### Surface energy and mean nearest-neighbour distance across films with (111) faces

For 8 films with (111) faces, we calculated the surface energy and mean nearest-neighbour distance. The calculations used MACE-MPA-0 and were carried out in MACE.

```
crystal     crystal structure    film  surface energy (J/m²)  mean nearest-neighbour distance (Å)
AuBi2(111)           fluorite  16.4 Å                   0.31                                 3.04
Cd3Ni(111)         Cu3Au type   7.1 Å                   0.51                                 2.84
Ag3Pd(111)         Cu3Au type   7.1 Å                   0.84                                 2.86
Cu(111)                   fcc   8.4 Å                   1.22                                 2.56
GaNi3(111)         Cu3Au type   4.1 Å                   1.58                                 2.47
Ni3Pt(111)         Cu3Au type   8.4 Å                   1.86                                 2.54
PdRu3(111)         Cu3Au type  17.5 Å                   1.92                                 2.65
FeNi3(111)         Cu3Au type   6.1 Å                   2.15                                 2.47
```

At the top of the surface energy scale sits FeNi3(111), with 2.15 J/m². At the bottom sits AuBi2(111), with 0.31 J/m². Crystals with a larger mean nearest-neighbour distance tend to have a lower surface energy. Compare PdRu3(111) with GaNi3(111). The mean nearest-neighbour distance is 2.65 Å for PdRu3(111) and 2.47 Å for GaNi3(111). The surface energy is 1.92 J/m² for PdRu3(111) and 1.58 J/m² for GaNi3(111). So PdRu3(111) has the larger mean nearest-neighbour distance but the higher surface energy.